This table holds band gap and ionisation energy of 7 films that contain germanium, each computed with PBE+D3 using GPAW. The crystal structures had been relaxed with PBE before these calculations.

```
crystal,crystal structure,film,band gap (eV),ionisation energy (eV)
GePb3C2(11-20),P3m1,4.0 Å,0.5,4.51
CuAgGeSe3(010),Cm,8.2 Å,0.6,5.10
Ge3N4(0001),–,"8 Å, N at the surface",0.6,5.77
Ge15Sb2N18(0001),–,"8 Å, Sb at the surface",0.7,4.92
Ge15As2N18(0001),–,"8 Å, As at the surface",0.9,5.32
Ge15P2N18(0001),–,"8 Å, P at the surface",0.9,5.55
Ge2N2O(010),Cmc2_1,11.7 Å,1.7,6.62
```

Ge2N2O(010) has the largest band gap (1.7 eV), GePb3C2(11-20) the smallest (0.5 eV). Crystals with a larger band gap mostly have a higher ionisation energy. Ge15As2N18(0001) and Ge3N4(0001) run against this: Ge15As2N18(0001) has the larger band gap (0.9 eV against 0.6 eV), yet its ionisation energy is lower, 5.32 eV against 5.77 eV.